For this table I ran ABINIT with LDA on 15 crystals that contain antimony and took their minimum direct gaps from the output. The crystal structures I started from were relaxed with PBEsol. Unlike the other columns, the mean atomic mass needs no calculation. The formula determines it.

```
crystal	structure	mean atomic mass (u)	minimum direct gap (eV)
GaAlSb2	P-4m2	85.06	0.382
Al2InSb3	P3m1	89.01	0.513
Al4SbAsP2	Pmm2	45.82	0.631
CsK2Sb	Heusler	83.22	0.912
AlSb	wurtzite	74.37	0.916
Cs3Sb	Fm-3m	130.12	1.038
Ca2SbCl	P3m1	59.34	1.254
Ba2AlSbO6	Fm-3m	51.94	1.451
TaSbO5	Amm2	54.67	1.816
NaSbN2	R-3m	43.19	1.912
Sr2AlSbO6	Fm-3m	42.00	2.127
K2TaSbO6	Fm-3m	47.69	2.539
Ca2AlSbO6	Fm-3m	32.49	2.624
Ba2BiSbO6	R-3	70.14	2.665
Li7SbO6	R3	19.02	3.768
```

Li7SbO6 comes out on top in minimum direct gap at 3.768 eV, while GaAlSb2 sits at the bottom with 0.382 eV. Where the mean atomic mass is higher, the minimum direct gap is mostly smaller. Compare Ba2BiSbO6 with Al4SbAsP2. The mean atomic mass of Ba2BiSbO6 is 70.14 u, that of Al4SbAsP2 45.82 u, but the minimum direct gap of Ba2BiSbO6, 2.665 eV, is larger than that of Al4SbAsP2, 0.631 eV. For the series Ca2AlSbO6 2.624 eV, Sr2AlSbO6 2.127 eV, Ba2AlSbO6 1.451 eV, the minimum direct gap decreases at each step down the group.